The table below lists the outward shift of the neighbours, maximum shift of a host atom and defect formation energy of 13 gallium vacancies, all calculated with MACE-MPA-0 in MACE.

```
crystal,crystal structure,defect,mean outward shift of neighbours (Å),max. shift of a host atom (Å),defect formation energy (eV)
Ga2CS,R3m,"Ga vacancy (3-fold site), cell of 27 atoms",0.3,0.3,3.189
AlGa2AsP2,Imm2,"Ga vacancy (next to 4 P), cell of 29 atoms",-0.1,0.1,3.156
AlGa2As3,P3m1,"Ga vacancy (site 1 of 2), cell of 23 atoms",-0.3,0.3,2.626
MgGa4CdO8,F-43m,"Ga vacancy, cell of 27 atoms",0.2,0.3,8.779
AlGaS3,C2/m,"Ga vacancy, cell of 29 atoms",0.0,0.7,3.493
AlGa2InP4,Cm,"Ga vacancy (site 1 of 2), cell of 31 atoms",-0.2,0.6,3.063
AlGaSbP,R3m,"Ga vacancy, cell of 27 atoms",-0.3,0.4,1.227
GaInAsP,Pm,"Ga vacancy (site 3 of 3), cell of 23 atoms",-0.2,0.3,2.822
GaSe,–,"Ga vacancy, sheet, cell of 31 atoms",-0.3,0.8,0.694
Ga2CdGeN4,I-4,"Ga vacancy (site 1 of 2), cell of 31 atoms",0.1,0.2,5.978
LiGaTe2,P-4m2,"Ga vacancy, cell of 31 atoms",-0.3,0.3,2.794
Al2GaSbP2,P3m1,"Ga vacancy, cell of 23 atoms",0.0,0.1,2.870
Ga2In3As4P,R3m,"Ga vacancy (site 1 of 2), cell of 29 atoms",-0.2,0.4,2.323
```

At the top end of the defect formation energy values sits the Ga vacancy in MgGa4CdO8 with 8.779 eV. At the bottom end is the Ga vacancy in GaSe with 0.694 eV. As a rule, though not a strict one, the defect formation energy increases along with the outward shift of the neighbours. The Ga vacancy in Ga2CS and the Ga vacancy in Ga2CdGeN4 run against this pattern. The Ga vacancy in Ga2CS has the larger outward shift of the neighbours (0.3 Å vs. 0.1 Å), and still its defect formation energy, 3.189 eV, is lower than the 5.978 eV found for the Ga vacancy in Ga2CdGeN4. The Ga vacancy in Ga2In3As4P and the Ga vacancy in LiGaTe2 form a further exception. At -0.2 Å, the Ga vacancy in Ga2In3As4P has a larger outward shift of the neighbours than the Ga vacancy in LiGaTe2, which reaches -0.3 Å. Its defect formation energy, however, is lower than that of the Ga vacancy in LiGaTe2, with 2.323 eV against 2.794 eV.